Here are 9 films with (110) faces that contain iron. The columns show mean nearest-neighbour distance and surface energy. These are calculated values. The method is SevenNet-0, and the program is SevenNet.

| crystal | crystal structure | film | mean nearest-neighbour distance (Å) | surface energy (J/m²) |
|---|---|---|---|---|
| FeHgPt2(110) | P4/mmm | 6.1 Å | 2.640 | 0.803 |
| Fe3Sn(110) | Fm-3m | 8.4 Å | 2.505 | 1.099 |
| MnFe2NiPt2(110) | P4/mmm | 7.6 Å | 2.490 | 1.143 |
| ZnAl3FeNi3(110) | P4mm | 8.3 Å | 2.430 | 1.422 |
| Fe2CoPd(110) | P4/mmm | 3.9 Å | 2.352 | 1.434 |
| TiFe2Sn(110) | Heusler | 4.2 Å | 2.509 | 1.503 |
| Fe2NiRu(110) | P4/mmm | 4.2 Å | 2.404 | 1.585 |
| MnFe(110) | P4/mmm | 8.6 Å | 2.393 | 1.639 |
| VFeCoSi(110) | F-43m | 4.0 Å | 2.334 | 2.074 |

The mean nearest-neighbour distance and the surface energy tend to move in opposite directions. A larger mean nearest-neighbour distance usually comes with a lower surface energy. Not every pair fits. TiFe2Sn(110) has the larger mean nearest-neighbour distance, 2.509 Å compared with 2.490 Å for MnFe2NiPt2(110). Its surface energy, 1.503 J/m², is higher than the 1.143 J/m² of MnFe2NiPt2(110).

A further exception follows. For Fe2NiRu(110), the mean nearest-neighbour distance is 2.404 Å. For Fe2CoPd(110), it is 2.352 Å. So Fe2NiRu(110) has the larger mean nearest-neighbour distance. But the surface energy of Fe2NiRu(110) is higher, at 1.585 J/m² against 1.434 J/m² for Fe2CoPd(110). The top value of the mean nearest-neighbour distance belongs to FeHgPt2(110): 2.640 Å. The bottom value belongs to VFeCoSi(110): 2.334 Å.